# Density of states near the Fermi level and Fermi velocity of crystals of three elements

We ran PBE+rVV10L calculations in VASP for 11 crystals of three elements. The table shows the resulting density of states near the Fermi level and Fermi velocity. The structures used here come from an earlier relaxation with PBE, which is another method. The mean atomic mass is taken from the formula. It is not a result of the calculations.

| crystal | DOS within 0.2 eV of the Fermi level (states/eV per atom) | mean Fermi velocity (×10⁵ m/s) | mean atomic mass (u) |
|---|---|---|---|
| In2SeN (R-3m) | 0.25 | 9.35 | 80.65 |
| NiPdSn2 (P-3m1) | 0.53 | 7.07 | 100.63 |
| HgSbSe2 (P3m1) | 0.63 | 2.58 | 120.07 |
| MnFePt (Imm2) | 0.78 | 3.55 | 101.95 |
| NiMoSi (half-Heusler) | 0.92 | 2.02 | 60.91 |
| NiCuSn2 (P-3m1) | 0.41 | 8.40 | 89.91 |
| Ni2RuSi (Heusler) | 1.19 | 1.72 | 61.64 |
| In2SN (R-3m) | 0.25 | 9.19 | 68.93 |
| In2TeN (R-3m) | 0.39 | 6.99 | 92.81 |
| FeNiPt (Imm2) | 0.83 | 3.41 | 103.21 |
| CaZrSb2 (R-3m) | 0.25 | 5.90 | 93.71 |

3 crystals in the table contain indium. Their mean density of states near the Fermi level is 0.30 states/eV per atom. For the others, the mean is 0.69 states/eV per atom. Crystals with a higher density of states near the Fermi level tend to have a lower Fermi velocity. Compare NiCuSn2 (density of states near the Fermi level 0.41 states/eV per atom, Fermi velocity 8.40 ×10⁵ m/s) with CaZrSb2 (density of states near the Fermi level 0.25 states/eV per atom, Fermi velocity 5.90 ×10⁵ m/s). NiCuSn2 has the higher density of states near the Fermi level, yet the higher Fermi velocity.